Cadmium-doped crystals that contain phosphorus compared by change in volume per atom and distance to the site's neighbours

The table below gathers 13 cadmium-doped crystals that contain phosphorus and gives their change in volume per atom and distance to the site's neighbours, all calculated with PBEsol in VASP.

| crystal | crystal structure | defect | change in volume (%) | mean distance to neighbours (Å) |
|---|---|---|---|---|
| InP | rock salt | Cd-doped, cell of 32 atoms | -0.23 | 2.7507 |
| SnSbPS6 | R3 | Cd-doped, cell of 36 atoms | -0.59 | 2.6940 |
| Al3GaSbAs2P | Pm | Cd-doped, cell of 32 atoms | 0.70 | 2.6312 |
| In4As3P | P-4m2 | Cd-doped, cell of 32 atoms | -0.41 | 2.5860 |
| In2AsP | R3m | Cd-doped, cell of 28 atoms | -0.63 | 2.5726 |
| Ga3In3As5P | Pmm2 | Cd-doped, cell of 24 atoms | -0.68 | 2.5636 |
| AlIn5P6 | P-4m2 | Cd-doped, cell of 48 atoms | 0.78 | 2.5339 |
| GaInP2 | P3m1 | Cd-doped, cell of 36 atoms | 0.89 | 2.5320 |
| Al2Ga2AsP3 | Fmm2 | Cd-doped, cell of 32 atoms | 1.10 | 2.5220 |
| GaIn3P4 | R3m | Cd-doped, cell of 32 atoms | -0.34 | 2.5097 |
| GaP | zinc blende | Cd-doped, cell of 32 atoms | 1.17 | 2.4854 |
| AlGa2PN2 | P3m1 | Cd-doped, cell of 36 atoms | 1.39 | 2.2980 |
| Al2PN | P3m1 | Cd-doped, −2% biaxial strain in the (0001) plane, cell of 36 atoms | 1.50 | 2.1856 |

- At one end of the range stands Cd-doped Al2PN, whose change in volume per atom of 1.50 % is the largest here. At the other end is Cd-doped Ga3In3As5P, with -0.68 %.
- As a rule, crystals with a larger distance to the site's neighbours here have a smaller change in volume per atom, though the pattern is not without exceptions.
- Cd-doped InP and Cd-doped Ga3In3As5P go against the tendency: Cd-doped InP has the larger distance to the site's neighbours of the two (2.7507 Å against 2.5636 Å), while its change in volume per atom is larger (-0.23 % against -0.68 %).
- Among the 5 entries that contain aluminium, the mean change in volume per atom is 1.09 %, while for the others it is -0.10 %.